### Computed bulk modulus, minimum optical phonon frequency and Poisson's ratio for a set of crystals that contain palladium

The bulk modulus, minimum optical phonon frequency and Poisson's ratio in this table belong to 10 crystals that contain palladium and result from calculations with PET-OMat-S in UPET 0.3.1.

| crystal | bulk modulus (GPa) | min. optical phonon at Γ (cm⁻¹) | Poisson's ratio |
|---|---|---|---|
| FeNi3PdPt3 (P-4m2) | 193 | 88 | 0.3233 |
| MnFeNi9Pd (Amm2) | 182 | 97 | 0.2973 |
| Co6CuPd (Pmm2) | 177 | 80 | 0.3118 |
| HfCoPdSi2 (Cmme) | 170 | 81 | 0.3169 |
| Hf2CoPd3Si4 (P-4m2) | 166 | 70 | 0.3324 |
| MnFe2Ni2Pd3 (Amm2) | 157 | 85 | 0.3269 |
| FeCoPd2 (Pmmm) | 150 | 93 | 0.2865 |
| Co2PdPt (Pmmm) | 149 | 91 | 0.2513 |
| MnPd7 (Cmmm) | 131 | 88 | 0.3336 |
| NiPdSn2 (Pmc2_1) | 99 | 74 | 0.3559 |

The minimum optical phonon frequency ranges from 70 cm⁻¹ for Hf2CoPd3Si4 up to 97 cm⁻¹ for MnFeNi9Pd. You can see a tendency for the minimum optical phonon frequency to be lower where the Poisson's ratio is higher. The tendency breaks for MnPd7 and Co6CuPd. With 0.3336 against 0.3118, the Poisson's ratio of MnPd7 is higher, yet its minimum optical phonon frequency (88 cm⁻¹) is higher than that of Co6CuPd (80 cm⁻¹).